**Calculated density of states near the Fermi level and net spin moment per atom of crystals that contain platinum**

The table below lists the density of states near the Fermi level and net spin moment per atom of 10 crystals that contain platinum, as calculated with LDA in FLEUR. Relaxation of the crystal structures had been carried out beforehand with PBEsol. The column of mean atomic mass followed from the formula alone and was not part of the calculated results.

```json
[
  {"crystal": "MnFePd3Pt3", "structure": "Amm2", "DOS within 0.2 eV of the Fermi level (states/eV per atom)": 0.8, "mean atomic mass (u)": 126.91, "net moment per atom (μB)": 1.1},
  {"crystal": "CoNiPt", "structure": "Imm2", "DOS within 0.2 eV of the Fermi level (states/eV per atom)": 1.0, "mean atomic mass (u)": 104.24, "net moment per atom (μB)": 0.9},
  {"crystal": "CoPt", "structure": "WC type", "DOS within 0.2 eV of the Fermi level (states/eV per atom)": 1.0, "mean atomic mass (u)": 127.01, "net moment per atom (μB)": 1.1},
  {"crystal": "Co4Pt5", "structure": "I4/mmm", "DOS within 0.2 eV of the Fermi level (states/eV per atom)": 1.1, "mean atomic mass (u)": 134.57, "net moment per atom (μB)": 0.9},
  {"crystal": "Mn2Ni4PdPt", "structure": "Pmmm", "DOS within 0.2 eV of the Fermi level (states/eV per atom)": 1.2, "mean atomic mass (u)": 80.77, "net moment per atom (μB)": 1.1},
  {"crystal": "CoCu4Pt", "structure": "R-3m", "DOS within 0.2 eV of the Fermi level (states/eV per atom)": 1.2, "mean atomic mass (u)": 84.70, "net moment per atom (μB)": 0.3},
  {"crystal": "Co3Ni2Pt3", "structure": "Pmm2", "DOS within 0.2 eV of the Fermi level (states/eV per atom)": 1.3, "mean atomic mass (u)": 109.93, "net moment per atom (μB)": 0.9},
  {"crystal": "Ni3Pt", "structure": "Pmmm", "DOS within 0.2 eV of the Fermi level (states/eV per atom)": 1.7, "mean atomic mass (u)": 92.79, "net moment per atom (μB)": 0.5},
  {"crystal": "Ni2PdPt2", "structure": "Imm2", "DOS within 0.2 eV of the Fermi level (states/eV per atom)": 1.8, "mean atomic mass (u)": 122.79, "net moment per atom (μB)": 0.4},
  {"crystal": "NdPt3", "structure": "Cu3Au type", "DOS within 0.2 eV of the Fermi level (states/eV per atom)": 4.1, "mean atomic mass (u)": 182.37, "net moment per atom (μB)": 0.7}
]
```

The density of states near the Fermi level and the net spin moment per atom generally moved in opposite directions: a higher density of states near the Fermi level mostly went with a smaller net spin moment per atom. One exception was Mn2Ni4PdPt, whose density of states near the Fermi level of 1.2 states/eV per atom was higher than the 1.0 states/eV per atom of CoNiPt, while its net spin moment per atom, 1.1 μB, was larger than that of CoNiPt, 0.9 μB.